Computed Young's modulus, elastic constant C12 and Debye temperature of crystals of space group F-43m

We calculated the Young's modulus, elastic constant C12 and Debye temperature of 13 crystals of space group F-43m. The method was PET-OMat-S, and the program was UPET 0.3.1. The results are in the table. The mean atomic mass was not a result of the calculations. It followed from the formula.

```
crystal	mean atomic mass (u)	Young's modulus (GPa)	C12 (GPa)	elastic Debye temperature (K)
CaTiCuH6	17.5	64.1	44	455
MgTi4CoO8	28.8	158.5	112	559
ZnCr4CoO8	32.9	210.1	129	603
Li2AlPd	36.8	75.8	56	356
Cr4AlS8	37.8	127.7	46	478
TiCo4Mo	63.3	271.8	137	507
NbNi4Sn	74.4	130.1	157	320
YHfFe4	81.8	131.2	60	321
LiMgPtSn	86.3	91.8	75	264
TiTaAlMo	87.9	112.0	152	282
TiVIrMo	96.7	272.4	129	420
Ga7InSb8	98.6	65.1	28	235
ZrAg5	105.1	103.7	75	258
```

A higher Debye temperature generally went with a lower mean atomic mass. This was a tendency, not a strict rule. An exception appeared with TiVIrMo. Its Debye temperature of 420 K exceeded the 320 K of NbNi4Sn. Its mean atomic mass of 96.7 u was nonetheless higher than that of NbNi4Sn, which was 74.4 u.